Results for net spin moment per atom, degree of spin polarisation near the Fermi level and density of states near the Fermi level of crystals that contain iron

Calculated values of the net spin moment per atom, degree of spin polarisation near the Fermi level and density of states near the Fermi level are reported here for 13 crystals that contain iron. All calculations were carried out in the unnamed code at the HSE06 level. All calculations were performed on structures previously relaxed with PBEsol.

```json
[
  {"crystal": "AlFe3", "structure": "Fm-3m", "net moment per atom (μB)": 2.04, "degree of spin polarisation (%)": 62.3, "DOS within 0.2 eV of the Fermi level (states/eV per atom)": 0.6},
  {"crystal": "FeBi2", "structure": "I4/mcm", "net moment per atom (μB)": 0.92, "degree of spin polarisation (%)": 17.0, "DOS within 0.2 eV of the Fermi level (states/eV per atom)": 0.4},
  {"crystal": "AlFe7", "structure": "I4/mmm", "net moment per atom (μB)": 2.33, "degree of spin polarisation (%)": 39.3, "DOS within 0.2 eV of the Fermi level (states/eV per atom)": 0.4},
  {"crystal": "MnFe3", "structure": "Pmma", "net moment per atom (μB)": 2.93, "degree of spin polarisation (%)": 46.5, "DOS within 0.2 eV of the Fermi level (states/eV per atom)": 0.4},
  {"crystal": "Fe2Si", "structure": "P-3m1", "net moment per atom (μB)": 1.48, "degree of spin polarisation (%)": 24.1, "DOS within 0.2 eV of the Fermi level (states/eV per atom)": 0.3},
  {"crystal": "Fe3Sn", "structure": "P6_3/mmc", "net moment per atom (μB)": 2.10, "degree of spin polarisation (%)": 17.2, "DOS within 0.2 eV of the Fermi level (states/eV per atom)": 0.3},
  {"crystal": "FeCo8", "structure": "I4/mmm", "net moment per atom (μB)": 1.98, "degree of spin polarisation (%)": 29.2, "DOS within 0.2 eV of the Fermi level (states/eV per atom)": 0.3},
  {"crystal": "Fe3As", "structure": "Pm-3n", "net moment per atom (μB)": 2.22, "degree of spin polarisation (%)": 39.5, "DOS within 0.2 eV of the Fermi level (states/eV per atom)": 0.3},
  {"crystal": "FeGe2", "structure": "I4/mcm", "net moment per atom (μB)": 0.66, "degree of spin polarisation (%)": 32.1, "DOS within 0.2 eV of the Fermi level (states/eV per atom)": 0.2},
  {"crystal": "Fe2B", "structure": "I4/mcm", "net moment per atom (μB)": 1.64, "degree of spin polarisation (%)": 15.4, "DOS within 0.2 eV of the Fermi level (states/eV per atom)": 0.2},
  {"crystal": "Ba2FePbO6", "structure": "Fm-3m", "net moment per atom (μB)": 0.40, "degree of spin polarisation (%)": 95.2, "DOS within 0.2 eV of the Fermi level (states/eV per atom)": 0.1},
  {"crystal": "Ca2FePbO6", "structure": "I4/m", "net moment per atom (μB)": 0.40, "degree of spin polarisation (%)": 84.4, "DOS within 0.2 eV of the Fermi level (states/eV per atom)": 0.1},
  {"crystal": "Sr2FePbO6", "structure": "I4/m", "net moment per atom (μB)": 0.40, "degree of spin polarisation (%)": 90.9, "DOS within 0.2 eV of the Fermi level (states/eV per atom)": 0.1}
]
```

Among the crystals, 3 contain lead. Their mean net spin moment per atom is 0.40 μB, against 1.83 μB for the remainder. A tendency is seen for the density of states near the Fermi level to rise with the net spin moment per atom: a larger net spin moment per atom mostly goes with a higher density of states near the Fermi level.

One exception is given by Fe3Sn, whose net spin moment per atom (2.10 μB) is larger than that of FeBi2 (0.92 μB) while its density of states near the Fermi level (0.3 states/eV per atom) is lower than that of FeBi2 (0.4 states/eV per atom). A deviation of the same kind is observed for AlFe7 relative to AlFe3. The net spin moment per atom of AlFe7 is larger, at 2.33 μB against 2.04 μB, but a lower density of states near the Fermi level is obtained for it (0.4 states/eV per atom against 0.6 states/eV per atom).